### Computed minimum direct gaps for crystals of space group R32 that contain oxygen

For 9 crystals of space group R32 that contain oxygen, the table gives minimum direct gaps as calculated with HSE06@PBE in GPAW. All structures come from an earlier relaxation with PBEsol, a different method. Unlike the other columns, the mean atomic mass comes from the formula, not from the calculations.

```
crystal    minimum direct gap (eV)  mean atomic mass (u)
KP2HO6                        2.07                 19.80
LaAl2BO6                      4.93                 29.97
NaP2HO6                       3.76                 18.19
LiP2HO6                       5.22                 16.59
Lu2YAlO6                      4.97                 56.18
SrHfGa2O6                     5.05                 50.16
LiNb2AgO6                     3.38                 39.66
GaInO3                        3.36                 46.51
CdSnO3                        2.13                 55.82
```

Comparing the mean atomic mass with the minimum direct gap row by row gives no clear pattern. Lu2YAlO6 and CdSnO3 have nearly the same mean atomic mass, 56.18 u and 55.82 u, yet clearly different values of minimum direct gap: 4.97 eV and 2.13 eV. With 5.22 eV, LiP2HO6 has the largest minimum direct gap in the table, while KP2HO6 has the smallest, 2.07 eV.